## Formation energy, minimum optical phonon frequency, maximum zone-centre phonon frequency without LO shift and lattice parameter a of crystals with the half-Heusler structure

This table presents the formation energy, minimum optical phonon frequency, maximum zone-centre phonon frequency without LO shift and lattice parameter a of 15 crystals with the half-Heusler structure. The values were computed with r2SCAN using the unnamed plane-wave code.

| crystal | formation energy (eV/atom) | min. optical phonon at Γ (cm⁻¹) | max. phonon at Γ, no LO shift (cm⁻¹) | a (Å) |
|---|---|---|---|---|
| PdRuGe | −0.16 | 199.32 | 251 | 5.75 |
| CuAgSn | 0.09 | 116.38 | 182 | 6.12 |
| CePdSn | −0.84 | 108.45 | 142 | 6.69 |
| NbNiSi | −0.42 | 257.07 | 302 | 5.64 |
| NiRuSi | 0.04 | 224.77 | 292 | 5.47 |
| CuAgPt | 0.22 | 137.15 | 222 | 5.83 |
| LiAgO | −0.72 | 101.34 | 253 | 5.34 |
| RbLiSe | −1.04 | 108.56 | 149 | 7.37 |
| ThPtSn | −1.19 | 108.25 | 142 | 6.80 |
| ScPdSn | −0.88 | 149.24 | 208 | 6.37 |
| YPdSn | −0.94 | 121.03 | 166 | 6.61 |
| VRuSi | −0.31 | 192.54 | 283 | 5.68 |
| AlGaAu | −0.35 | 158.79 | 231 | 6.03 |
| PtGeAs | −0.21 | 155.62 | 159 | 6.07 |
| LaPdSn | −0.86 | 86.50 | 133 | 6.86 |

As a rule, those crystals whose lattice parameter a is larger have a maximum zone-centre phonon frequency without LO shift that is lower. Not every crystal fits. NbNiSi has a larger lattice parameter a than LiAgO (5.64 Å against 5.34 Å), but a higher maximum zone-centre phonon frequency without LO shift (302 cm⁻¹ against 253 cm⁻¹). Among the crystals in the table, RbLiSe has the largest lattice parameter a, at 7.37 Å, while LiAgO has the smallest, at 5.34 Å.